The 12 films with (001) faces in the table come with their electron affinity, surface energy and band gap. These are LDA results from VASP.

| crystal | crystal structure | film | electron affinity (eV) | surface energy (J/m²) | band gap (eV) |
|---|---|---|---|---|---|
| LiF(001) | rock salt | 9.8 Å | 0.9 | 0.49 | 7.15 |
| RbF(001) | rock salt | 16.4 Å | 0.9 | 0.23 | 5.19 |
| CaO(001) | rock salt | 14.2 Å | 1.3 | 0.85 | 3.13 |
| Ba2SnO4(001) | I4/mmm | 6.6 Å | 1.5 | 0.63 | 2.48 |
| MgO(001) | rock salt | 8.3 Å | 1.8 | 1.17 | 3.72 |
| LiBeAs(001) | P4/nmm | 6.1 Å | 2.3 | 0.41 | 1.22 |
| HfO2(001) | rutile | 8.0 Å | 2.3 | 2.41 | 3.17 |
| CaMoO4(001) | I4_1/a | 13.8 Å | 4.3 | 0.65 | 3.29 |
| WPbO4(001) | I4_1/a | 11.6 Å | 4.5 | 0.40 | 2.59 |
| PdPtSe2S2(001) | P2_1/c | 5.6 Å | 4.5 | 0.49 | 0.82 |
| RuP4(001) | P-1 | 18.5 Å | 4.9 | 1.84 | 0.34 |
| SiGeO4(001) | P-42_1m | 11.1 Å | 5.6 | 2.87 | 1.07 |

On the whole, the electron affinity is smaller in crystals whose band gap is larger. The tendency does not hold for CaMoO4(001) compared with Ba2SnO4(001). CaMoO4(001) has the larger band gap, 3.29 eV against 2.48 eV. Its electron affinity of 4.3 eV is still larger than the 1.5 eV of Ba2SnO4(001).